# Band gaps of crystals of four elements

I ran HSE06 calculations in VASP for 11 crystals of four elements, and the table gives the resulting band gaps. The structures were not relaxed in these runs, as that had already been done with r2SCAN. The mean atomic mass was derived from the formula rather than from the runs.

| crystal | mean atomic mass (u) | band gap (eV) |
|---|---|---|
| ZnCd3SeS3 (Pm) | 72.22 | 2.2 |
| GaInAsN (Pmc2_1) | 68.37 | 0.4 |
| AlBSbAs (R3m) | 58.62 | 0.0 |
| TiMnAlPt (F-43m) | 81.22 | 1.1 |
| Sr3Ti2RuO9 (P4/mmm) | 40.24 | 0.0 |
| AlIn3Sb3N (R3m) | 93.84 | 0.0 |
| CdPb4Te4S (R3m) | 148.37 | 1.0 |
| HfSi2GeO8 (Immm) | 36.27 | 4.5 |
| InB2As2P (P3m1) | 52.88 | 0.5 |
| Ba2TaAsO6 (Fm-3m) | 62.65 | 3.3 |
| TiNbWC3 (P3m1) | 60.11 | 0.0 |

Plotting the mean atomic mass against the band gap for these crystals gave no clear pattern.